## Calculated mean nearest-neighbour distance and density for crystals that contain scandium

The table lists the mean nearest-neighbour distance and density of 12 crystals that contain scandium, calculated with rigid-ion Morse in LAMMPS. Mean atomic masses come from the formulas, not from the calculations.

```json
[
  {"crystal": "LiScO2 (P6_3/mmc)", "mean nearest-neighbour distance (Å)": 1.94, "mean atomic mass (u)": 20.97, "density (g/cm³)": 2.7},
  {"crystal": "ScAl3O6 (Cm)", "mean nearest-neighbour distance (Å)": 1.79, "mean atomic mass (u)": 22.19, "density (g/cm³)": 3.8},
  {"crystal": "Sc2Si2O7 (Fd-3m)", "mean nearest-neighbour distance (Å)": 1.88, "mean atomic mass (u)": 23.46, "density (g/cm³)": 4.0},
  {"crystal": "ScAlO3 (P4/mbm)", "mean nearest-neighbour distance (Å)": 1.92, "mean atomic mass (u)": 23.99, "density (g/cm³)": 4.0},
  {"crystal": "MgSc2ZnAl2O8 (Imm2)", "mean nearest-neighbour distance (Å)": 1.96, "mean atomic mass (u)": 25.83, "density (g/cm³)": 4.0},
  {"crystal": "Sc4Ti3O12 (R-3)", "mean nearest-neighbour distance (Å)": 1.99, "mean atomic mass (u)": 27.13, "density (g/cm³)": 4.1},
  {"crystal": "Sc2O3 (Ia-3)", "mean nearest-neighbour distance (Å)": 2.09, "mean atomic mass (u)": 27.58, "density (g/cm³)": 3.8},
  {"crystal": "Sc2O3 (Pna2_1)", "mean nearest-neighbour distance (Å)": 2.04, "mean atomic mass (u)": 27.58, "density (g/cm³)": 3.6},
  {"crystal": "Sc2O3 (R-3)", "mean nearest-neighbour distance (Å)": 2.08, "mean atomic mass (u)": 27.58, "density (g/cm³)": 3.7},
  {"crystal": "Sc2ZnO4 (R3m)", "mean nearest-neighbour distance (Å)": 2.02, "mean atomic mass (u)": 31.33, "density (g/cm³)": 4.2},
  {"crystal": "MgSc2SnO6 (Imm2)", "mean nearest-neighbour distance (Å)": 2.01, "mean atomic mass (u)": 32.89, "density (g/cm³)": 4.6},
  {"crystal": "GdScO3 (Pnma)", "mean nearest-neighbour distance (Å)": 2.14, "mean atomic mass (u)": 50.04, "density (g/cm³)": 6.5}
]
```

GdScO3 tops the table in mean nearest-neighbour distance with 2.14 Å, while ScAl3O6 is at the bottom with 1.79 Å. Mean nearest-neighbour distance and mean atomic mass mostly rise together: a larger mean nearest-neighbour distance usually means a higher mean atomic mass. Sc2O3 (Ia-3) goes against this: its mean nearest-neighbour distance is larger than that of MgSc2SnO6 (2.09 Å against 2.01 Å), yet its mean atomic mass is lower (27.58 u against 32.89 u).